### Calculated volume per atom and density for crystals that contain cobalt

Listed below are 7 crystals that contain cobalt together with their volume per atom and density. The values come from MACE-MPA-0 calculations performed in MACE. The mean atomic mass given in the table is derived from the composition alone.

```
crystal	volume per atom (Å³)	density (g/cm³)	mean atomic mass (u)
Co2NiPtO4 (P2/m)	10.634	8.503	54.45
FeCo5 (Cm)	11.098	8.741	58.42
MnCo7 (Cmm2)	10.984	8.834	58.43
CoNiB (Ima2)	8.726	8.147	42.81
Co4Si3Ge (R3)	11.135	7.319	49.08
HfCo5NiGe6 (Cmm2)	13.367	9.246	74.43
CoRu3 (Pmm2)	13.155	11.429	90.54
```

- Taken as a whole, the entries with a higher mean atomic mass also show a larger volume per atom in most cases.
- A case that does not fit is the comparison of MnCo7 (mean atomic mass 58.43 u, volume per atom 10.984 Å³) with Co4Si3Ge (mean atomic mass 49.08 u, volume per atom 11.135 Å³), where the higher mean atomic mass is accompanied by a smaller volume per atom.
- The volumes per atom range from 8.726 Å³ for CoNiB to 13.367 Å³ for HfCo5NiGe6.